## Density and band gap of crystals of space group Imm2

Here we compare 14 crystals of space group Imm2. For each one the table gives the density and band gap. The values come from PBE calculations in the unnamed plane-wave code.

```
crystal    density (g/cm³)  band gap (eV)
TaBi                  9.60           0.00
Be3S2                 1.88           0.00
Al3BSb2               4.06           0.00
TiTe2                 6.17           0.00
RhN                   7.98           0.00
C                     2.59           0.00
Cd2S5                 3.13           0.00
HgTe                  7.42           0.02
PbS                   5.41           0.88
Al2InAs3              4.31           0.88
Al2InN3               4.78           1.64
KCaHfSbO6             5.83           3.13
KI                    2.98           3.86
MgF2                  3.06           5.76
```

The density neither rises nor falls in any clear way with the band gap here. TaBi has the highest density in the table, at 9.60 g/cm³. Be3S2 has the lowest, at 1.88 g/cm³.

Measured band gaps are usually larger than those calculated with PBE.